Data on crystals that contain niobium: elastic constant C44 and mean nearest-neighbour distance

For 19 crystals that contain niobium, the elastic constant C44 and mean nearest-neighbour distance given here were obtained from PET-OMat-S calculations carried out with UPET.

| crystal | C44 (GPa) | mean nearest-neighbour distance (Å) |
|---|---|---|
| TaNbN2 (P-3m1) | 208 | 2.2375 |
| Ta2Nb3V2C7 (R3m) | 205 | 2.1830 |
| Ta3Nb5N8 (P3m1) | 194 | 2.2365 |
| Ta2NbV3N6 (P-6) | 171 | 1.9986 |
| NbCo6Mo (P4/mmm) | 151 | 2.5256 |
| NbCrN2 (R-3m) | 135 | 2.1038 |
| ZrNb4CrN6 (P3m1) | 125 | 2.1771 |
| NbV4MoC6 (P-6m2) | 109 | 2.1312 |
| TaNbCo9W (R3m) | 106 | 2.4914 |
| NbZn3 (Cu3Au type) | 90 | 2.7875 |
| Nb3Al5 (P4/mmm) | 82 | 2.7836 |
| Nb2AgRu3 (R-3m) | 77 | 2.7043 |
| Nb2CrN3 (I4/mmm) | 69 | 2.1142 |
| YNbFe4 (F-43m) | 54 | 2.6205 |
| NbMoN (P3m1) | 52 | 2.1311 |
| TiNb2C (P6_3/mmc) | 26 | 2.4007 |
| TaNbMo6 (P4/mmm) | 25 | 2.6588 |
| NbV2W (Heusler) | 14 | 2.7058 |
| ZrNbF6 (Fm-3m) | 0 | 2.0578 |

Across these entries, the elastic constant C44 does not follow the mean nearest-neighbour distance in any recognizable way. Among the entries, NbZn3 has the largest mean nearest-neighbour distance at 2.7875 Å, while Ta2NbV3N6 has the smallest, at 1.9986 Å.